For 10 crystals that contain carbon, the density of states near the Fermi level, volume per atom and maximum zone-centre phonon frequency without LO shift given here come from PBEsol calculations run in the unnamed code.

\begin{tabular}{lrrrr}
\hline
crystal & structure & DOS within 0.2 eV of the Fermi level (states/eV per atom) & volume per atom (Å³) & max. phonon at Γ, no LO shift (cm⁻¹) \\
\hline
Ir2CS & P6\_3/mmc & 0.53 & 12.62 & 379.5 \\
AlGa2C2 & I4/mmm & 0.33 & 11.95 & 686.8 \\
TiNbC & R3m & 0.73 & 13.35 & 670.5 \\
ZrVC2 & P-6m2 & 0.35 & 12.72 & 765.8 \\
TiTaNb2C2 & P3m1 & 0.72 & 13.48 & 653.5 \\
TiTaNb2C4 & P4/mmm & 0.32 & 10.75 & 618.3 \\
Ta2C & R-3m & 0.61 & 13.70 & 687.7 \\
Ti4Mo2CN & P-3m1 & 0.86 & 12.95 & 651.3 \\
TiWSiC & Pmm2 & 0.80 & 13.00 & 643.1 \\
HfTaC2 & P4/mmm & 0.27 & 11.50 & 637.6 \\
\hline
\end{tabular}

As a rule, though not strictly, densities of states near the Fermi level and volumes per atom rise together in this table. Compare Ti4Mo2CN with Ta2C: the density of states near the Fermi level is 0.86 states/eV per atom against 0.61 states/eV per atom, while the volume per atom is 12.95 Å³ against 13.70 Å³, so the volume per atom of Ti4Mo2CN is smaller despite its higher density of states near the Fermi level. Ta2C has the largest volume per atom in the table (13.70 Å³), and TiTaNb2C4 has the smallest volume per atom (10.75 Å³).